None of the values in this table are measured. The formation energy, mean nearest-neighbour distance and density of these 10 crystals that contain titanium come from PBE calculations carried out in CP2K 2026.2.

```
crystal              formation energy (eV/atom)  mean nearest-neighbour distance (Å)  density (g/cm³)
BaTi3Pb2O9 (Cmmm)                       -2.5577                                2.158            7.262
HfTiO4 (Pmn2_1)                         -3.2552                                1.898            4.257
Sr2TiPbO6 (I4/m)                        -2.3892                                2.127            6.351
Ti2V2Si3Ge (Fmm2)                       -0.3663                                2.608            5.089
HfTi3Si2Ge2 (Fmmm)                      -0.4671                                2.659            6.673
Ti2NCl (P-6m2)                          -1.0506                                2.273            4.788
Ti3AlB (Pm-3m)                          -0.4043                                2.313            3.863
Ti2WMoSi8 (C222)                        -0.4351                                2.515            5.973
KTi2BiO6 (I-42m)                        -2.3061                                2.103            6.017
Ti2Ni2SiGe (Pmn2_1)                     -0.7500                                2.421            6.370
```

A higher formation energy usually goes with a larger mean nearest-neighbour distance in this table. This is a tendency, and it has exceptions. Ti3AlB and HfTi3Si2Ge2 run against this: Ti3AlB has the higher formation energy (-0.4043 eV/atom against -0.4671 eV/atom), yet its mean nearest-neighbour distance is smaller (2.313 Å against 2.659 Å). Of all the crystals listed, HfTi3Si2Ge2 has the largest mean nearest-neighbour distance (2.659 Å) and HfTiO4 the smallest (1.898 Å).